For this exercise we took 6 crystals that contain zinc and calculated their density and mean nearest-neighbour distance with SCAN, using VASP 6.6.1. The results are in the table.

| crystal | structure | density (g/cm³) | mean nearest-neighbour distance (Å) |
|---|---|---|---|
| ZnCdTe2 | P3m1 | 5.721 | 2.69 |
| ZnSnSb2 | I-42d | 5.703 | 2.68 |
| Zn2Cd2Te3Se | R3m | 5.687 | 2.62 |
| ZnSe | P6_422 | 5.867 | 2.49 |
| Zn3Se2S | P3m1 | 4.980 | 2.38 |
| Sr4MgZnN4 | Cmmm | 4.224 | 2.16 |

- Next we compared the density with the mean nearest-neighbour distance. Crystals with a higher density mostly had a larger mean nearest-neighbour distance as well, though not in every case.
- The trend breaks for ZnSe and ZnSnSb2. Although the density of ZnSe is higher (5.867 g/cm³, compared with 5.703 g/cm³ for ZnSnSb2), the mean nearest-neighbour distance of ZnSe is smaller (2.49 Å, compared with 2.68 Å).
- Of all the crystals, ZnCdTe2 had the largest mean nearest-neighbour distance (2.69 Å), while Sr4MgZnN4 had the smallest (2.16 Å).